### Formation energy, volume per atom and density across crystals of space group I4/mcm

For 14 crystals of space group I4/mcm, PBEsol calculations in SIESTA yield the formation energy, volume per atom and density shown in the table.

```
crystal   formation energy (eV/atom)  volume per atom (Å³)  density (g/cm³)
ScAlO3                         -3.28                   9.4            4.253
InS                            -0.50                  24.4            4.992
RbAgF3                         -1.96                  16.5            5.028
KBa4Sb3O                       -1.47                  35.3            5.069
CaMoO3                         -2.56                  11.8            5.196
NaGaTe2                        -0.60                  27.6            5.229
ScGaO3                         -2.53                  10.3            5.230
ScInO3                         -2.07                  12.7            5.420
CsAgF3                         -2.00                  17.2            5.747
SrMoO3                         -2.65                  12.4            6.195
MgRuSn4                        -0.24                  21.7            7.669
SrHfO3                         -3.60                  13.4            7.758
Al2Au                          -0.22                  17.5            7.955
InRuSn4                        -0.06                  23.1            8.277
```

The formation energy and the volume per atom mostly increase together across the table. One exception is ScGaO3 compared with SrHfO3. Its formation energy is higher (-2.53 eV/atom against -3.60 eV/atom), while its volume per atom is smaller (10.3 Å³ against 13.4 Å³). The formation energy increases step by step along ScAlO3 -3.28 eV/atom, ScGaO3 -2.53 eV/atom, ScInO3 -2.07 eV/atom, where only one element moves down its group. InRuSn4 tops the table in formation energy with -0.06 eV/atom. SrHfO3 sits at the bottom with -3.60 eV/atom.